# Data brief on crystals of four elements: formation energy and volume per atom

For 9 crystals of four elements, I give the formation energy and volume per atom below. These are calculated values, obtained with PBE+U as implemented in VASP 6.6.1. Unlike the other columns, the mean atomic mass follows from the formula alone.

| crystal | formation energy (eV/atom) | volume per atom (Å³) | mean atomic mass (u) |
|---|---|---|---|
| Ba3InFeO6 (R-3c) | -2.52 | 16.23 | 61.70 |
| NaLi2VF6 (P2_1/c) | -3.18 | 11.65 | 20.18 |
| Rb2NaNiF6 (Fm-3m) | -2.67 | 15.50 | 36.66 |
| Cs2KNi3F9 (P6_3/mmc) | -2.62 | 15.31 | 43.47 |
| CaLaCr3O7 (P2_1) | -2.70 | 13.12 | 37.25 |
| Fe2PbSb3O8 (Ama2) | -1.69 | 16.45 | 58.01 |
| ScAl2Fe2O7 (C2/c) | -2.79 | 12.96 | 26.88 |
| Ba2SrV2O7 (I4/mmm) | -2.94 | 14.07 | 48.01 |
| Li6VCuF12 (R-3) | -2.94 | 10.99 | 19.21 |

The volume per atom and the formation energy tend to rise together in this table. I note an exception in Ba2SrV2O7 and ScAl2Fe2O7. The volume per atom is 14.07 Å³ for Ba2SrV2O7 and 12.96 Å³ for ScAl2Fe2O7, and the formation energy is -2.94 eV/atom and -2.79 eV/atom, so the formation energy of Ba2SrV2O7 is lower. I find the largest volume per atom for Fe2PbSb3O8 (16.45 Å³) and the smallest for Li6VCuF12 (10.99 Å³). For the 3 entries that contain vanadium, the mean volume per atom comes to 12.24 Å³. For the others it is 14.93 Å³.